### Minimum direct gap, mean nearest-neighbour distance, electron affinity and ionisation energy across films that contain antimony

Table below has 8 films that contain antimony. Columns: minimum direct gap, mean nearest-neighbour distance, electron affinity and ionisation energy. All values calculated with PBEsol in SIESTA 5.4.2.

```
crystal           crystal structure                    film  minimum direct gap (eV)  mean nearest-neighbour distance (Å)  electron affinity (eV)  ionisation energy (eV)
KMgSb(10-10)                 P6_3mc                   8.3 Å                      0.9                                 2.96                    1.51                    2.36
GaInBiSb(11-20)                 R3m                   4.5 Å                      1.3                                 2.72                    3.57                    4.53
GaInSbAs(11-20)                 R3m                   4.4 Å                      1.6                                 2.55                    3.58                    4.97
K2Sn2SbAs(10-10)                  –  7 Å, Sb at the surface                      0.5                                 2.92                    2.77                    3.02
InAlSb2(11-20)                  R3m                   4.4 Å                      1.4                                 2.69                    3.60                    4.87
Ga2SbAs(11-20)                  R3m                   4.2 Å                      1.6                                 2.48                    3.62                    4.95
TlSbPBr(11-20)                  R3m                   4.0 Å                      1.2                                 2.74                    3.67                    4.69
InSb(11-20)                wurtzite                   4.7 Å                      1.4                                 2.80                    3.53                    4.93
```

Trend: larger minimum direct gap, smaller mean nearest-neighbour distance. It holds for most rows, not all. Not all pairs follow. For InSb(11-20), minimum direct gap is 1.4 eV and mean nearest-neighbour distance is 2.80 Å. For GaInBiSb(11-20), minimum direct gap is 1.3 eV and mean nearest-neighbour distance is 2.72 Å. So the larger minimum direct gap comes with the larger mean nearest-neighbour distance here. KMgSb(10-10) has the largest mean nearest-neighbour distance in the table, 2.96 Å. Ga2SbAs(11-20) has the smallest, 2.48 Å.